# Computed elastic constant C11 and transverse speed of sound of selected crystals of space group I-4m2

We report calculated elastic constant C11 and transverse speed of sound for 13 crystals of space group I-4m2. Calculations used PBEsol in the unnamed plane-wave code.

| crystal | C11 (GPa) | transverse speed of sound (km/s) |
|---|---|---|
| Hf2SiGeO8 | 396.8 | 3.672 |
| ZnGaCuIr | 236.4 | 2.188 |
| Hg5Se2S3 | 83.3 | 1.386 |
| NbVC | 405.2 | 3.236 |
| GaIn2Sb3 | 79.0 | 2.012 |
| NbAl2Ru | 234.1 | 2.839 |
| LaCuAuGe2 | 174.2 | 2.102 |
| Zr2HfAlN4 | 544.7 | 4.555 |
| Zn5Se2S3 | 124.8 | 2.606 |
| Zn3Be2SeS4 | 146.1 | 3.272 |
| Cd5Se2S3 | 85.8 | 1.787 |
| In2AgBiSe2 | 70.0 | 1.430 |
| LuTaSi2O8 | 418.0 | 3.874 |

Among the listed crystals, transverse speed of sound is highest for Zr2HfAlN4 (4.555 km/s) and lowest for Hg5Se2S3 (1.386 km/s). A higher elastic constant C11 is mostly accompanied by a higher transverse speed of sound. For ZnGaCuIr and Zn3Be2SeS4 the trend does not hold: ZnGaCuIr has the higher elastic constant C11 (236.4 GPa, 146.1 GPa for Zn3Be2SeS4), and its transverse speed of sound of 2.188 km/s is lower than the 3.272 km/s of Zn3Be2SeS4. For the subset of 5 crystals that contain selenium, the mean transverse speed of sound is 2.096 km/s. For the remaining crystals it is 3.060 km/s. The homologous series Zn5Se2S3 2.606 km/s, Cd5Se2S3 1.787 km/s, Hg5Se2S3 1.386 km/s shows a monotonic decrease of transverse speed of sound.